The table below lists the shear modulus, Poisson's ratio and volume per atom of 20 crystals that contain cobalt, all calculated with PET-OMat-S in UPET.

```json
[
  {"crystal": "CoIr3W2 (R-3m)", "shear modulus (GPa)": 163, "Poisson's ratio": 0.27, "volume per atom (Å³)": 14.74},
  {"crystal": "MgCd3Co2O6 (P31m)", "shear modulus (GPa)": 27, "Poisson's ratio": 0.38, "volume per atom (Å³)": 14.56},
  {"crystal": "CoMoGe2 (P2_1)", "shear modulus (GPa)": 68, "Poisson's ratio": 0.31, "volume per atom (Å³)": 14.35},
  {"crystal": "CoPt2IrSi4 (Pm)", "shear modulus (GPa)": 87, "Poisson's ratio": 0.30, "volume per atom (Å³)": 14.26},
  {"crystal": "InCo2Cu (P3m1)", "shear modulus (GPa)": 31, "Poisson's ratio": 0.38, "volume per atom (Å³)": 14.24},
  {"crystal": "HfTiCo4Si4 (Cmmm)", "shear modulus (GPa)": 88, "Poisson's ratio": 0.29, "volume per atom (Å³)": 13.13},
  {"crystal": "Co2GeP (P-6m2)", "shear modulus (GPa)": 62, "Poisson's ratio": 0.33, "volume per atom (Å³)": 12.83},
  {"crystal": "Al3CoNiIr (P3m1)", "shear modulus (GPa)": 53, "Poisson's ratio": 0.37, "volume per atom (Å³)": 12.62},
  {"crystal": "Co3IrSi4 (Pm)", "shear modulus (GPa)": 94, "Poisson's ratio": 0.29, "volume per atom (Å³)": 12.41},
  {"crystal": "Mn2CoNi (P4/mmm)", "shear modulus (GPa)": 74, "Poisson's ratio": 0.31, "volume per atom (Å³)": 12.05},
  {"crystal": "Co3Ni3W2 (Amm2)", "shear modulus (GPa)": 115, "Poisson's ratio": 0.30, "volume per atom (Å³)": 11.69},
  {"crystal": "MnFe14Co (Cmmm)", "shear modulus (GPa)": 84, "Poisson's ratio": 0.26, "volume per atom (Å³)": 11.39},
  {"crystal": "Co10NiIr (P3m1)", "shear modulus (GPa)": 99, "Poisson's ratio": 0.26, "volume per atom (Å³)": 11.29},
  {"crystal": "Mn2FeCo3P3 (Amm2)", "shear modulus (GPa)": 87, "Poisson's ratio": 0.30, "volume per atom (Å³)": 11.17},
  {"crystal": "CoNiCu (P3m1)", "shear modulus (GPa)": 76, "Poisson's ratio": 0.31, "volume per atom (Å³)": 11.13},
  {"crystal": "FeCoNi2 (P4mm)", "shear modulus (GPa)": 73, "Poisson's ratio": 0.32, "volume per atom (Å³)": 11.02},
  {"crystal": "Co7Ni (Pmm2)", "shear modulus (GPa)": 95, "Poisson's ratio": 0.25, "volume per atom (Å³)": 10.79},
  {"crystal": "ZnCo3N (Pm-3m)", "shear modulus (GPa)": 96, "Poisson's ratio": 0.28, "volume per atom (Å³)": 10.50},
  {"crystal": "CoPtB2 (I-4m2)", "shear modulus (GPa)": 42, "Poisson's ratio": 0.43, "volume per atom (Å³)": 9.41},
  {"crystal": "FeCo3Ni4B4 (Amm2)", "shear modulus (GPa)": 110, "Poisson's ratio": 0.31, "volume per atom (Å³)": 8.70}
]
```

The highest Poisson's ratio in the table belongs to CoPtB2 (0.43). The lowest belongs to Co7Ni (0.25). In most rows, the Poisson's ratio is lower when the shear modulus is higher. This is a tendency rather than a strict rule. An exception appears with FeCo3Ni4B4 and MnFe14Co. Although FeCo3Ni4B4 has the higher shear modulus (110 GPa against 84 GPa), its Poisson's ratio of 0.31 is higher than the 0.26 of MnFe14Co. The same kind of exception turns up again for Co3Ni3W2 and Co7Ni. Here Co3Ni3W2 has the higher shear modulus, 115 GPa against 95 GPa for Co7Ni, yet its Poisson's ratio of 0.30 is higher than the 0.25 found for Co7Ni.